Calculations with PBEsol0 in PySCF supply the minimum direct gaps of the 7 crystals of three elements gathered in the following table. The crystal structures had been relaxed with PBE before these calculations. As for the mean atomic mass, it follows from the formula and involves no calculation.

```
crystal         structure  minimum direct gap (eV)  mean atomic mass (u)
Pb2TeSe              R-3m                    1.530                155.24
CsPbI3   cubic perovskite                    2.567                144.16
In2AsP              P-4m2                    1.032                 83.88
Ga2AsP              P-4m2                    2.127                 61.34
PbTiO3               P4mm                    4.396                 60.61
ScTaO4              P-4m2                    5.041                 48.32
Al2AsP              P-4m2                    2.841                 39.96
```

With 5.041 eV, ScTaO4 has the largest minimum direct gap in the table, and In2AsP has the smallest, at 1.032 eV. A larger minimum direct gap is, for the most part, accompanied by a lower mean atomic mass. One exception is Pb2TeSe: its minimum direct gap is larger than that of In2AsP (1.530 eV against 1.032 eV), yet its mean atomic mass, 155.24 u, is higher than that of In2AsP, 83.88 u. Going down the group in the series Al2AsP 2.841 eV, Ga2AsP 2.127 eV, In2AsP 1.032 eV, the minimum direct gap decreases throughout.